Here 13 films with (11-20) faces are set side by side by their work function and surface energy. Every value was computed with PBE using VASP 6.6.1.

```
crystal         crystal structure   film  work function (eV)  surface energy (J/m²)
VB2(11-20)                 P6/mmm  4.5 Å               5.367                    3.3
PdTeSe(11-20)                P3m1  7.8 Å               4.675                    0.6
Rh2Ir(11-20)            CdI2 type  4.1 Å               4.612                    2.5
MoPH(11-20)                 P-6m2  6.1 Å               4.577                    1.3
Si2Pb(11-20)                 P3m1  6.3 Å               4.564                    0.5
TaVC2(11-20)                 R-3m  4.6 Å               4.186                    3.2
AlCoCu(11-20)                P3m1  5.3 Å               4.182                    1.5
TaAlSiC(11-20)                R3m  7.6 Å               4.075                    1.8
TiTaC2(11-20)                R-3m  9.4 Å               3.998                    3.5
NbVN2(11-20)                 P3m1  7.8 Å               3.871                    1.3
YAuGe(11-20)               P6_3mc  9.0 Å               3.844                    1.2
SrPtAs(11-20)            P6_3/mmc  4.3 Å               3.511                    0.7
Zr(11-20)                     hcp  9.7 Å               3.118                    1.6
```

No consistent relation between the work function and the surface energy emerges from these values. Close as TaVC2(11-20) and AlCoCu(11-20) are in work function (4.186 eV and 4.182 eV), they stand well apart in surface energy: 3.2 J/m² for TaVC2(11-20), 1.5 J/m² for AlCoCu(11-20).